Calculated Young's modulus, mean nearest-neighbour distance, Poisson's ratio and elastic constant C33 of crystals of space group R-3m that contain sulfur

The table lists the Young's modulus, mean nearest-neighbour distance, Poisson's ratio and elastic constant C33 of 10 crystals of space group R-3m that contain sulfur. All values were calculated with PBEsol in the unnamed plane-wave code. Not every crystal in this list is known to be makeable. Calculations of this kind do not settle that. A few exist only on paper.

| crystal | Young's modulus (GPa) | mean nearest-neighbour distance (Å) | Poisson's ratio | C33 (GPa) |
|---|---|---|---|---|
| Pb8Te4SeS3 | 72.78 | 3.0429 | 0.26 | 71 |
| Sn8Te4SeS3 | 77.25 | 2.9618 | 0.26 | 73 |
| SnPb6S7 | 83.92 | 2.9337 | 0.27 | 86 |
| Ge8Te4SeS3 | 108.31 | 2.7758 | 0.21 | 96 |
| Cd2SeS | 88.83 | 2.7467 | 0.31 | 118 |
| Ge2SeS | 122.30 | 2.7155 | 0.20 | 113 |
| Mg8TeSe4S3 | 109.84 | 2.6818 | 0.22 | 125 |
| KCrS2 | 93.41 | 2.5804 | 0.25 | 103 |
| NaCrS2 | 97.62 | 2.5055 | 0.25 | 95 |
| Y2Ni3S2 | 111.06 | 2.3468 | 0.30 | 139 |

The elastic constant C33 is highest for Y2Ni3S2 (139 GPa). It is lowest for Pb8Te4SeS3 (71 GPa). A higher elastic constant C33 usually means a higher Young's modulus in this table. The link is a tendency, not an exact one. Compare Cd2SeS with Ge8Te4SeS3. The elastic constant C33 of Cd2SeS is higher, 118 GPa against 96 GPa. But the Young's modulus of Cd2SeS is lower, 88.83 GPa against 108.31 GPa. Likewise, compare Mg8TeSe4S3 with Ge2SeS. The elastic constant C33 of Mg8TeSe4S3 is 125 GPa, and that of Ge2SeS is 113 GPa. The higher elastic constant C33 belongs to Mg8TeSe4S3. The Young's modulus of Mg8TeSe4S3 is nevertheless lower, with 109.84 GPa against 122.30 GPa. Down one group, in the series Ge8Te4SeS3 96 GPa, Sn8Te4SeS3 73 GPa, Pb8Te4SeS3 71 GPa, the elastic constant C33 decreases steadily.